Results for films that contain strontium: band gap and ionisation energy

The table lists 6 films that contain strontium with their band gap and ionisation energy. All values were calculated with HSE06 in Quantum ESPRESSO 7.5. The crystal structures were relaxed beforehand with another method, r2SCAN.

| crystal | crystal structure | film | band gap (eV) | ionisation energy (eV) |
|---|---|---|---|---|
| Sr2PdO3(010) | Immm | 6.0 Å | 0.5 | 4.0 |
| SrH2(110) | fluorite | 8.3 Å | 2.6 | 4.0 |
| SrB6(311) | Pm-3m | 5.0 Å | 0.5 | 3.6 |
| SrS(001) | rock salt | 14.9 Å | 3.5 | 5.1 |
| Sr3P4(010) | Fdd2 | 12.9 Å | 1.6 | 3.6 |
| SrZrO2(11-20) | R3m | 5.5 Å | 0.3 | 2.7 |

As a tendency, the ionisation energy is higher in crystals whose band gap is larger. An exception to the trend: Sr3P4(010) has a larger band gap than Sr2PdO3(010) (1.6 eV against 0.5 eV), but a lower ionisation energy (3.6 eV against 4.0 eV). Of all crystals in the table, SrS(001) has the largest band gap and SrZrO2(11-20) the smallest.